Fermi velocity, formation energy and density of states near the Fermi level for a set of crystals of three elements

For 7 crystals of three elements, the table gives Fermi velocity, formation energy and density of states near the Fermi level. The values come from rVV10 calculations that I run in VASP. I include the mean atomic mass for comparison, but it comes straight from the formula, not from the calculations.

```
crystal,structure,mean Fermi velocity (×10⁵ m/s),formation energy (eV/atom),DOS within 0.2 eV of the Fermi level (states/eV per atom),mean atomic mass (u)
CdPbSe2,P4/mmm,5.7,-0.48,0.194,119.39
B2TeC,R3m,6.9,0.79,0.219,40.31
CuGeSe2,P4mm,6.3,0.00,0.343,73.53
Cu2AuPt,F-43m,7.3,0.02,0.364,129.79
TaNbN,P3m1,5.8,-0.79,0.450,95.95
ZnFeO2,P4mm,3.3,-1.02,0.559,38.31
HfVN2,R3m,2.5,-1.20,0.581,64.36
```

The density of states near the Fermi level and the formation energy mostly run against each other. A higher density of states near the Fermi level usually comes with a lower formation energy. Against this tendency, Cu2AuPt has a higher density of states near the Fermi level than CdPbSe2 (0.364 states/eV per atom against 0.194 states/eV per atom) and yet a higher formation energy (0.02 eV/atom against -0.48 eV/atom). Of all the crystals here, HfVN2 comes out with the highest density of states near the Fermi level (0.581 states/eV per atom), while CdPbSe2 has the lowest (0.194 states/eV per atom).